**Calculated mean nearest-neighbour distance, formation energy, maximum zone-centre phonon frequency without LO shift and minimum optical phonon frequency of crystals that contain oxygen**

For 9 crystals that contain oxygen, the mean nearest-neighbour distance, formation energy, maximum zone-centre phonon frequency without LO shift and minimum optical phonon frequency were calculated with SevenNet-0, using SevenNet. The results are given in the table below.

```
crystal       structure  mean nearest-neighbour distance (Å)  formation energy (eV/atom)  max. phonon at Γ, no LO shift (cm⁻¹)  min. optical phonon at Γ (cm⁻¹)
GaBiO3           I4/mcm                                2.078                     -1.4593                                 672.3                          -197.09
AlInCu2O4         P-3m1                                1.919                     -1.5416                                 741.0                            41.44
In4SiO8            C2/m                                1.987                     -1.7049                                 882.2                          -282.84
RbLiTa2O6          Pmm2                                2.042                     -2.6416                                 804.1                            70.92
Ba3Zr2TaO9       P4/mmm                                2.264                     -3.1580                                 580.3                            58.71
ZrTi2NbO8         I-4m2                                1.868                     -2.8721                                 805.8                            71.69
Ta2SO4             C2/m                                1.983                     -2.3266                                 924.6                          -125.25
Sr3HfPb2O9         Cmmm                                2.232                     -2.2348                                 737.7                          -157.78
Ba3Ca3AlBiO2      P-4m2                                2.772                     -1.3912                                 318.5                           -73.94
```

The maximum zone-centre phonon frequency without LO shift and the mean nearest-neighbour distance mostly move in opposite directions. A crystal with a higher maximum zone-centre phonon frequency without LO shift usually has a smaller mean nearest-neighbour distance. Compare In4SiO8 and AlInCu2O4: the maximum zone-centre phonon frequency without LO shift is higher for In4SiO8 (882.2 cm⁻¹ as opposed to 741.0 cm⁻¹), yet the mean nearest-neighbour distance of In4SiO8 is larger, at 1.987 Å against 1.919 Å. Of the crystals in the table, Ba3Ca3AlBiO2 has the largest mean nearest-neighbour distance, at 2.772 Å, and ZrTi2NbO8 has the smallest, at 1.868 Å.

In the phonon table, a negative frequency stands for an imaginary frequency. Where one appears, the structure is not stable in this form.